**Elastic constant C11 and Young's modulus of crystals of space group I4/mmm**

Listed here are 11 crystals of space group I4/mmm together with their elastic constant C11 and Young's modulus. The calculations used PET-OMat-S as implemented in UPET. The column of mean atomic mass is taken from the formulas alone.

| crystal | mean atomic mass (u) | C11 (GPa) | Young's modulus (GPa) |
|---|---|---|---|
| In3Sn | 116 | 40.3 | 14 |
| Ba2ZrTe4 | 125 | 65.3 | 34 |
| AlCo2Cu2 | 54 | 194.9 | 147 |
| Co2RuSi6 | 43 | 218.9 | 154 |
| AlCuPd2 | 76 | 221.2 | 149 |
| Cu8Ru | 68 | 233.5 | 134 |
| MgFe2B2 | 32 | 257.0 | 226 |
| FePd4Pt3 | 133 | 265.7 | 156 |
| Mn4Al3 | 43 | 282.7 | 263 |
| Co2Cu | 60 | 289.5 | 195 |
| Sc2InN3 | 41 | 364.5 | 289 |

On the whole, elastic constant C11 follows Young's modulus: where the Young's modulus is higher, the elastic constant C11 tends to be higher. The trend does not hold for Co2RuSi6 and Cu8Ru. Although the Young's modulus of Co2RuSi6 is higher (154 GPa versus 134 GPa), its elastic constant C11 is lower (218.9 GPa versus 233.5 GPa). The Young's modulus is highest for Sc2InN3 and lowest for In3Sn, at 289 GPa and 14 GPa respectively.